### Minimum optical phonon frequency, elastic constant C44 and shear modulus in a set of crystals of space group R-3m

The following table holds calculated values. It gives the minimum optical phonon frequency, elastic constant C44 and shear modulus for 15 crystals of space group R-3m. The calculations used EAM in LAMMPS. Unlike the other columns, the mean atomic mass does not come from the calculations. It is read off the formula.

```
crystal,min. optical phonon at Γ (cm⁻¹),C44 (GPa),mean atomic mass (u),shear modulus (GPa)
Cu6Au,30.11,27.1,82.6,25
Fe5Cu3,88.11,30.5,58.7,33
Ni3Au2,40.00,37.6,114.0,35
Ta7Ni6,31.92,21.8,124.5,41
Cu6Pt,36.76,37.9,82.3,42
AuPd4,42.03,37.4,124.5,42
Co2Au3,40.29,40.0,141.8,44
Ag5Pt3,67.75,42.9,140.6,52
CoCu3,77.95,44.6,62.4,54
Fe2CoNi2,69.55,47.6,57.6,54
Ni2PdPt,58.99,50.4,104.7,56
Co2NiPd,42.42,50.5,70.7,57
CoNi2Pt,65.89,54.9,92.8,60
Co5Cu3,122.67,53.0,60.7,62
Ti3Mo2,172.51,55.3,67.1,68
```

- Among these crystals, the shear modulus is highest for Ti3Mo2 (68 GPa). It is lowest for Cu6Au (25 GPa).
- Where the shear modulus is higher, the elastic constant C44 is usually higher too.
- Ta7Ni6 and Fe5Cu3 form an exception. Ta7Ni6 has the higher shear modulus of the two, with 41 GPa against 33 GPa. Its elastic constant C44, however, is lower, with 21.8 GPa against 30.5 GPa.
- Consider the 4 crystals that contain gold. Their shear modulus has a mean of 36 GPa. The other crystals have a mean shear modulus of 53 GPa.